**Calculated values: density of states near the Fermi level and defect formation energy of copper vacancies**

This table covers 13 copper vacancies. Their density of states near the Fermi level and defect formation energy were obtained from calculations with r2SCAN in VASP.

```
crystal    crystal structure                                                defect  DOS within 0.4 eV of the Fermi level (states/eV per atom)  defect formation energy (eV)
NiCu9Pt2                Cmmm            Cu vacancy (site 3 of 4), cell of 23 atoms                                                       0.57                          1.41
CuRh2Se4              spinel                          Cu vacancy, cell of 27 atoms                                                       0.52                          0.94
AlNiCu                  I4mm                          Cu vacancy, cell of 26 atoms                                                       0.46                          0.95
Cu3SbTe4               I-42m            Cu vacancy (site 1 of 2), cell of 39 atoms                                                       0.36                          0.40
Mg3CdCu8               P-4m2            Cu vacancy (site 1 of 2), cell of 23 atoms                                                       0.35                          1.07
GaCu6Sn                P-6m2            Cu vacancy (site 2 of 2), cell of 23 atoms                                                       0.31                          0.53
Cu3Sn               P6_3/mmc                          Cu vacancy, cell of 23 atoms                                                       0.27                          0.43
ThCu2Si2              I4/mmm                          Cu vacancy, cell of 24 atoms                                                       0.27                          0.95
Al3CoCuIr               P4mm                          Cu vacancy, cell of 23 atoms                                                       0.26                          0.58
Al6Cu3Pt                P3m1            Cu vacancy (site 2 of 3), cell of 29 atoms                                                       0.23                          0.51
AlCuAg                  Imm2                          Cu vacancy, cell of 26 atoms                                                       0.23                          0.37
SrCu4As2                R-3m  Cu vacancy (next to 4 As and 6 Cu), cell of 27 atoms                                                       0.21                         -0.04
GaCuS2                Pmn2_1                          Cu vacancy, cell of 31 atoms                                                       0.12                          0.47
```

Of all entries, the highest defect formation energy belongs to the Cu vacancy in NiCu9Pt2 (1.41 eV) and the lowest defect formation energy to the Cu vacancy in SrCu4As2 (-0.04 eV). A higher defect formation energy tends to go with a higher density of states near the Fermi level, although not in every case. One departure from the trend concerns the Cu vacancy in Al3CoCuIr and the Cu vacancy in Cu3SbTe4. The defect formation energy is 0.58 eV for the Cu vacancy in Al3CoCuIr and 0.40 eV for the Cu vacancy in Cu3SbTe4, while the density of states near the Fermi level is 0.26 states/eV per atom and 0.36 states/eV per atom respectively, so the density of states near the Fermi level of the Cu vacancy in Al3CoCuIr is lower. Another counterexample is the Cu vacancy in Mg3CdCu8, whose defect formation energy is higher than that of the Cu vacancy in CuRh2Se4 (1.07 eV against 0.94 eV), while its density of states near the Fermi level, at 0.35 states/eV per atom, is lower than the 0.52 states/eV per atom of the Cu vacancy in CuRh2Se4. The defect formation energy hardly distinguishes the Cu vacancy in CuRh2Se4 from the Cu vacancy in ThCu2Si2, at 0.94 eV and 0.95 eV, whereas the density of states near the Fermi level differs clearly: 0.52 states/eV per atom against 0.27 states/eV per atom. The defects are neutral, and their energies refer to atoms exchanged with the pure elements.